Using GPAW 26.7.0 and PBE, we obtained the electron affinity, minimum direct gap and ionisation energy of 16 films that contain nitrogen, listed in the table that follows. All structures were taken from an earlier relaxation with PBEsol.

| crystal | crystal structure | film | electron affinity (eV) | minimum direct gap (eV) | ionisation energy (eV) |
|---|---|---|---|---|---|
| ZrNF(110) | half-Heusler | 7.3 Å | 1.97 | 3.309 | 5.2 |
| Ba9Al2GaN9(0001) | – | 8 Å, Al at the surface | 2.24 | 0.778 | 2.9 |
| Sc2GaN3(001) | I4/mmm | 6.6 Å | 2.40 | 0.969 | 3.4 |
| Ca2IN(11-20) | R-3m | 5.6 Å | 2.50 | 0.695 | 3.1 |
| AlN(10-10) | wurtzite | 16.2 Å | 2.82 | 2.921 | 5.7 |
| Al2GaN3(100) | Cmc2_1 | 14.1 Å | 3.03 | 2.844 | 5.9 |
| GaAlN2(11-20) | P3m1 | 9.4 Å | 3.43 | 2.390 | 5.8 |
| ScInPN(11-20) | R3m | 7.5 Å | 3.62 | 1.321 | 4.9 |
| In2SbN(11-20) | R3m | 3.9 Å | 3.65 | 1.224 | 4.7 |
| B3P2N(110) | – | 10 Å, N at the surface | 4.05 | 0.738 | 4.8 |
| Al4Ga3In2N9(010) | – | 14 Å, In at the surface | 4.18 | 0.333 | 4.5 |
| GaN(110) | zinc blende | 4.9 Å | 4.23 | 1.836 | 5.6 |
| ZnGeN2(010) | Pna2_1 | 9.6 Å | 4.29 | 1.710 | 6.0 |
| AlGaAsN(11-20) | P3m1 | 5.3 Å | 4.45 | 0.879 | 5.0 |
| GaIn2N3(11-20) | P3m1 | 5.1 Å | 4.49 | 0.648 | 5.1 |
| TaNO(100) | C2/m | 12.4 Å | 4.61 | 2.467 | 6.9 |

The ionisation energy and the minimum direct gap largely go together in this set: a higher ionisation energy usually comes with a larger minimum direct gap. The trend does not hold for ZnGeN2(010) and ZrNF(110). Although the ionisation energy of ZnGeN2(010) is higher (6.0 eV versus 5.2 eV), its minimum direct gap (1.710 eV) is smaller than that of ZrNF(110) (3.309 eV). GaIn2N3(11-20) and Sc2GaN3(001) form a further exception. At 5.1 eV, GaIn2N3(11-20) has a higher ionisation energy than Sc2GaN3(001), which reaches 3.4 eV. Its minimum direct gap, however, is smaller than that of Sc2GaN3(001), with 0.648 eV against 0.969 eV. With a nearly equal ionisation energy (5.2 eV versus 5.1 eV), ZrNF(110) and GaIn2N3(11-20) still have a markedly different minimum direct gap, 3.309 eV versus 0.648 eV.